### Point defects in crystals that contain selenium: maximum atomic spin moment and gap between filled and empty levels

This section reports the maximum atomic spin moment and gap between filled and empty levels of 8 point defects in crystals that contain selenium. The values were computed at the HSEsol level using VASP 6.6.1. Each crystal structure had first been relaxed using PBEsol.

| crystal | crystal structure | defect | max. spin moment of an atom (μB) | gap between filled and empty levels (eV) |
|---|---|---|---|---|
| BiSbSe3 | – | As-doped, sheet, cell of 35 atoms | 0.097 | 0.095 |
| MoSe2 | – | P-doped, sheet, cell of 36 atoms | 0.213 | 0.348 |
| W2Se3S | – | 25% As, sheet | 0.155 | 0.512 |
| NaInSe2 | R-3m | 25% Ti | 0.874 | 0.706 |
| BeSe | zinc blende | H interstitial, cell of 55 atoms | 0.244 | 0.943 |
| Al6Te2Se3S | – | As-doped, sheet, cell of 36 atoms | 0.283 | 0.976 |
| As2Se3 | – | As vacancy, sheet, cell of 29 atoms | 0.366 | 1.140 |
| Pt3Se5S | – | N-doped, sheet, cell of 36 atoms | 0.600 | 1.926 |

The maximum atomic spin moment and the gap between filled and empty levels tend to increase together. The tendency does not hold for NaInSe2 with 25% Ti and As-doped Al6Te2Se3S: NaInSe2 with 25% Ti has the larger maximum atomic spin moment, 0.874 μB against 0.283 μB, but a smaller gap between filled and empty levels, 0.706 eV against 0.976 eV.

The gap between filled and empty levels ranges from 0.095 eV for As-doped BiSbSe3 to 1.926 eV for N-doped Pt3Se5S. A mean gap between filled and empty levels of 1.138 eV is found for the 3 crystals that contain sulfur. The rest of the table gives a mean of 0.646 eV.